Comparing crystals that contain oxygen by effective electron mass, effective hole mass and band gap

Using GPAW and SCAN, we calculated the effective electron mass, effective hole mass and band gap for 6 crystals that contain oxygen, and the table shows the results. The structures themselves were not relaxed in these calculations. That step had been done earlier with r2SCAN. Mean atomic masses need no calculations of this kind, since the formula fixes them.

\begin{tabular}{lrrrr}
\hline
crystal & mean atomic mass (u) & electron mass (mₑ) & hole mass (mₑ) & band gap (eV) \\
\hline
Hf2SnO6 (P-3m1) & 63.5 & 0.61 & 1.0 & 3.2 \\
KBrO3 (R3m) & 33.4 & 0.66 & 1.6 & 4.1 \\
Si3SnO8 (P3m1) & 27.6 & 0.79 & 2.2 & 3.9 \\
LaTaO4 (Cmmm) & 64.0 & 0.79 & 1.3 & 2.8 \\
Hf3SiO8 (Immm) & 57.6 & 0.87 & 1.7 & 3.3 \\
La2ScTaO7 (Cmmm) & 56.0 & 1.77 & 1.3 & 3.1 \\
\hline
\end{tabular}

Here mean atomic mass and band gap pull in opposite directions. Where the mean atomic mass is higher, the band gap is usually smaller. The trend does not hold for Hf2SnO6 and La2ScTaO7. With 63.5 u against 56.0 u, Hf2SnO6 is the one whose mean atomic mass is higher, but its band gap is larger (3.2 eV against 3.1 eV). Of all the crystals here, KBrO3 has the largest band gap (4.1 eV) and LaTaO4 the smallest (2.8 eV).